**Minimum direct gap, ionisation energy and electron affinity of films that contain zinc**

HSE06@PBE calculations in GPAW 26.7.0 gave the minimum direct gap, ionisation energy and electron affinity listed here for 11 films that contain zinc. The geometries come from an earlier relaxation with r2SCAN.

| crystal | crystal structure | film | minimum direct gap (eV) | ionisation energy (eV) | electron affinity (eV) |
|---|---|---|---|---|---|
| CaZnF4(001) | I4_1/a | 8.2 Å | 7.5 | 10.27 | 2.8 |
| ZnSnO3(0001) | R-3 | 4.7 Å | 4.2 | 7.96 | 3.8 |
| Zn2SnO4(010) | Pbam | 9.7 Å | 3.3 | 7.60 | 4.3 |
| ZnS(110) | zinc blende | 3.9 Å | 4.0 | 6.95 | 2.9 |
| MgZn2Se3(010) | Imm2 | 18.3 Å | 2.9 | 6.68 | 3.8 |
| ZnSiN2(100) | Pna2_1 | 7.9 Å | 3.4 | 6.52 | 3.1 |
| ZnCdSe2(11-20) | R3m | 4.1 Å | 3.0 | 6.44 | 3.4 |
| ZnCdSeS(010) | Pmc2_1 | 7.0 Å | 2.7 | 6.41 | 3.8 |
| ZnIn2Se4(101) | I-42m | 10.2 Å | 1.9 | 6.40 | 4.5 |
| MgZnTe2(11-20) | P3m1 | 6.6 Å | 3.1 | 6.08 | 3.0 |
| ZnCd2TeSe2(11-20) | P3m1 | 8.8 Å | 2.2 | 6.07 | 3.9 |

ZnIn2Se4(101) has the largest electron affinity in the table, 4.5 eV, and CaZnF4(001) the smallest, 2.8 eV. Crystals with a larger electron affinity mostly have a smaller minimum direct gap. Compare ZnSnO3(0001) and MgZnTe2(11-20): the electron affinity is 3.8 eV against 3.0 eV, so larger for ZnSnO3(0001), but the minimum direct gap of ZnSnO3(0001), 4.2 eV, is larger than the 3.1 eV of MgZnTe2(11-20). The 5 crystals that contain selenium average 3.9 eV in electron affinity, the others 3.3 eV.